**Films that contain nickel compared by density of states near the Fermi level and surface energy**

Collected below are 14 films that contain nickel and their density of states near the Fermi level and surface energy, each value the result of an LDA calculation in SIESTA.

| crystal | crystal structure | film | DOS within 0.2 eV of the Fermi level (states/eV per atom) | surface energy (J/m²) |
|---|---|---|---|---|
| Ni3Sn2Sb2(001) | C2/m | 5.0 Å | 0.592 | 0.791 |
| NiSb2(001) | Pnnm | 9.7 Å | 0.514 | 1.259 |
| Ni3Sn4(001) | C2/m | 14.9 Å | 0.546 | 1.318 |
| NiSb(10-10) | NiAs type | 6.9 Å | 0.834 | 1.336 |
| MnNi2Sb(110) | Heusler | 8.3 Å | 0.617 | 1.451 |
| InNiAg(100) | I4mm | 7.9 Å | 0.573 | 1.655 |
| Co2NiSi6(110) | Immm | 6.1 Å | 0.327 | 1.720 |
| CoNi2Pd3(100) | C2/m | 19.2 Å | 1.317 | 2.037 |
| ZrNiSi2(010) | Pmn2_1 | 5.7 Å | 0.580 | 2.537 |
| NiPd(11-20) | R-3m | 4.0 Å | 1.885 | 2.604 |
| MnCoNi2(110) | Pmmm | 7.9 Å | 1.429 | 2.897 |
| NbNi3(100) | Pmmn | 4.2 Å | 0.905 | 2.910 |
| FeNi(110) | P4/mmm | 8.7 Å | 0.939 | 3.350 |
| VNi2(001) | Immm | 7.5 Å | 1.365 | 3.580 |

Looking at density of states near the Fermi level alone, NiPd(11-20) leads with 1.885 states/eV per atom, and Co2NiSi6(110) trails with 0.327 states/eV per atom. By and large, the higher the density of states near the Fermi level, the higher the surface energy.

Not every pair fits. With a density of states near the Fermi level of 0.592 states/eV per atom, Ni3Sn2Sb2(001) is ahead of Co2NiSi6(110) at 0.327 states/eV per atom, but its surface energy of 0.791 J/m² is lower than the 1.720 J/m² of Co2NiSi6(110). Likewise, the density of states near the Fermi level of NiSb(10-10) is higher than that of ZrNiSi2(010), 0.834 states/eV per atom compared with 0.580 states/eV per atom, and still its surface energy is lower: 1.336 J/m² for NiSb(10-10), 2.537 J/m² for ZrNiSi2(010).